Films that contain magnesium: calculated electron affinity and band gap

For this exercise we took 9 films that contain magnesium and calculated their electron affinity and band gap with LDA, using CP2K. The results are in the table.

| crystal | crystal structure | film | electron affinity (eV) | band gap (eV) |
|---|---|---|---|---|
| MgTe(10-10) | NiAs type | 14.5 Å | 5.1 | 1.0 |
| MgSnN2(11-20) | R3m | 3.4 Å | 4.4 | 1.2 |
| MgZn2CdO4(11-20) | P3m1 | 8.2 Å | 4.8 | 1.3 |
| CaMgZnO3(001) | – | 9 Å, Ca at the surface | 1.7 | 1.4 |
| Mg3Zn2O5(010) | Immm | 4.2 Å | 3.1 | 2.2 |
| MgGe3SnO8(100) | – | 10 Å, Sn at the surface | 3.0 | 3.4 |
| MgSiO3(001) | Pnma | 9.5 Å | 3.6 | 3.6 |
| MgO(001) | rock salt | 10.4 Å | 1.6 | 4.0 |
| MgF2(001) | rutile | 4.6 Å | 2.2 | 5.5 |

The band gap and the electron affinity tended to move in opposite directions. Crystals whose band gap was larger mostly had an electron affinity that was smaller. The trend breaks for MgSiO3(001) and CaMgZnO3(001). Although the band gap of MgSiO3(001) is larger (3.6 eV, compared with 1.4 eV for CaMgZnO3(001)), the electron affinity of MgSiO3(001) is larger (3.6 eV, compared with 1.7 eV).